The work function and surface energy of 13 films that contain copper are listed in the table below. All values were calculated at the PBEsol level with VASP 6.6.1.

```
crystal          crystal structure    film  work function (eV)  surface energy (J/m²)
AlCu(11-20)                WC type  12.4 Å                4.20                    1.3
ZnCuO2(11-20)                 P3m1   9.6 Å                5.69                    0.9
Al2Cu(001)                    Immm   4.1 Å                4.45                    1.2
CuAu(100)                     Pmmn   8.4 Å                4.83                    1.5
Cu2AgSn(100)                Pmn2_1   4.4 Å                4.63                    0.9
SrFeCuO3(010)                 Amm2   3.9 Å                3.93                    0.8
ZnNi2Cu(110)               Heusler   6.0 Å                4.96                    2.0
CuSn(10-10)              NiAs type  14.2 Å                4.35                    1.0
CuAu5Sn6(10-10)              P-3m1   7.5 Å                4.29                    0.8
ZnCu2(100)                  I4/mmm   6.6 Å                4.29                    1.7
CuAuSb(010)                   Pmm2  10.5 Å                4.62                    0.8
ZrTaCu(100)                   I4mm   8.6 Å                3.93                    2.2
Ni2CuIr(110)                  Pmmm   8.4 Å                5.32                    2.2
```

When the crystals are grouped, the 3 that contain tin show a mean surface energy of 0.9 J/m², while the remainder show 1.5 J/m². For the crystals in the table, the surface energy gives no clear indication of the work function.